# Data brief: substitution energy and distance to the site's neighbours of tin-doped crystals that contain arsenic

Calculations with PBEsol in the unnamed code gave the substitution energy and distance to the site's neighbours of 14 tin-doped crystals that contain arsenic, which are listed in the table.

| crystal | crystal structure | defect | substitution energy (eV) | mean distance to neighbours (Å) |
|---|---|---|---|---|
| ZnGeAs2 | I-42d | Sn-doped, cell of 32 atoms | 0.0 | 2.595 |
| BaCu4As2 | R-3m | Sn-doped, cell of 28 atoms | 0.8 | 2.642 |
| Th4AsP3 | Im-3m | Sn-doped, cell of 32 atoms | 2.3 | 3.134 |
| Al8SbAs7 | C2 | Sn-doped, cell of 32 atoms | 1.5 | 2.698 |
| Ga5AsP4 | Cm | Sn-doped, cell of 30 atoms | 1.7 | 2.539 |
| GaInAs2 | R3m | Sn-doped, cell of 28 atoms | 0.9 | 2.685 |
| In4SbAsP2 | Cm | Sn-doped, cell of 32 atoms | 0.8 | 2.767 |
| In4SbAs2P | P3m1 | Sn-doped, cell of 32 atoms | 0.9 | 2.735 |
| In2AsN | R3m | Sn-doped, cell of 28 atoms | 0.5 | 2.361 |
| Al4Ga4As3P5 | Cm | Sn-doped, cell of 32 atoms | 2.3 | 2.578 |
| Al3GaSb2AsP | Pm | Sn-doped, cell of 32 atoms | 1.1 | 2.628 |
| In4BSb3As2 | R3m | Sn-doped, cell of 30 atoms | 0.4 | 2.797 |
| InAs | Pa-3 | Sn-doped, cell of 32 atoms | 0.5 | 2.708 |
| AlAsN2O | Cc | Sn-doped, cell of 30 atoms | 5.1 | 2.117 |

In this set, the distance to the site's neighbours did not follow the substitution energy in any clear way. The distance to the site's neighbours was largest for Sn-doped Th4AsP3, with 3.134 Å, and smallest for Sn-doped AlAsN2O, with 2.117 Å.

Each defect was neutral. Its energy was referenced to the pure elements, with which atoms were exchanged.